For 14 crystals that contain caesium, the band gap, formation energy, density and mean nearest-neighbour distance were calculated with r2SCAN using VASP, and the results are given below. Calculations of this kind do not show whether all of these crystals can be made. Some exist only on paper.

```json
[
  {"crystal": "Cs2SnF6 (Fm-3m)", "band gap (eV)": 6.7, "formation energy (eV/atom)": -3.00, "density (g/cm³)": 4.33, "mean nearest-neighbour distance (Å)": 2.263},
  {"crystal": "CsGeF3 (R3c)", "band gap (eV)": 4.7, "formation energy (eV/atom)": -2.64, "density (g/cm³)": 4.06, "mean nearest-neighbour distance (Å)": 2.107},
  {"crystal": "Cs3PdF5 (P4/mbm)", "band gap (eV)": 2.7, "formation energy (eV/atom)": -2.51, "density (g/cm³)": 4.84, "mean nearest-neighbour distance (Å)": 2.430},
  {"crystal": "CsRbBr2 (P-3m1)", "band gap (eV)": 4.8, "formation energy (eV/atom)": -2.07, "density (g/cm³)": 3.49, "mean nearest-neighbour distance (Å)": 3.526},
  {"crystal": "CsRb3Li2In2Cl12 (R3m)", "band gap (eV)": 4.0, "formation energy (eV/atom)": -1.92, "density (g/cm³)": 3.25, "mean nearest-neighbour distance (Å)": 2.739},
  {"crystal": "Cs2CdPbBrCl5 (Pmmm)", "band gap (eV)": 1.7, "formation energy (eV/atom)": -1.73, "density (g/cm³)": 4.16, "mean nearest-neighbour distance (Å)": 2.919},
  {"crystal": "Cs2SnBr3Cl3 (R3m)", "band gap (eV)": 2.3, "formation energy (eV/atom)": -1.67, "density (g/cm³)": 3.91, "mean nearest-neighbour distance (Å)": 2.809},
  {"crystal": "CsGeCl3 (P2_1/m)", "band gap (eV)": 4.2, "formation energy (eV/atom)": -1.52, "density (g/cm³)": 3.01, "mean nearest-neighbour distance (Å)": 2.570},
  {"crystal": "Cs6Se2ICl (P-6m2)", "band gap (eV)": 2.1, "formation energy (eV/atom)": -1.40, "density (g/cm³)": 3.32, "mean nearest-neighbour distance (Å)": 3.542},
  {"crystal": "Cs2Se (Pnma)", "band gap (eV)": 2.4, "formation energy (eV/atom)": -1.28, "density (g/cm³)": 4.25, "mean nearest-neighbour distance (Å)": 3.578},
  {"crystal": "CsCu2Br3 (Cmcm)", "band gap (eV)": 1.9, "formation energy (eV/atom)": -1.04, "density (g/cm³)": 4.71, "mean nearest-neighbour distance (Å)": 2.670},
  {"crystal": "Cs2Pd2PtS4 (Fmmm)", "band gap (eV)": 1.5, "formation energy (eV/atom)": -0.91, "density (g/cm³)": 5.45, "mean nearest-neighbour distance (Å)": 2.656},
  {"crystal": "Cs4Si3Te3 (Fmm2)", "band gap (eV)": 0.0, "formation energy (eV/atom)": -0.48, "density (g/cm³)": 3.83, "mean nearest-neighbour distance (Å)": 3.021},
  {"crystal": "CsN3 (I4/mcm)", "band gap (eV)": 0.0, "formation energy (eV/atom)": 1.02, "density (g/cm³)": 2.02, "mean nearest-neighbour distance (Å)": 1.731}
]
```

The highest formation energy in the table belongs to CsN3, at 1.02 eV/atom, and the lowest to Cs2SnF6, at -3.00 eV/atom. A larger band gap is, as a rule, accompanied by a lower formation energy. Cs2Se departs from this pattern relative to Cs2CdPbBrCl5. Its band gap is larger, 2.4 eV against 1.7 eV, while its formation energy is higher, -1.28 eV/atom against -1.73 eV/atom. The 3 crystals that contain fluorine have a mean formation energy of -2.72 eV/atom, the others one of -1.18 eV/atom.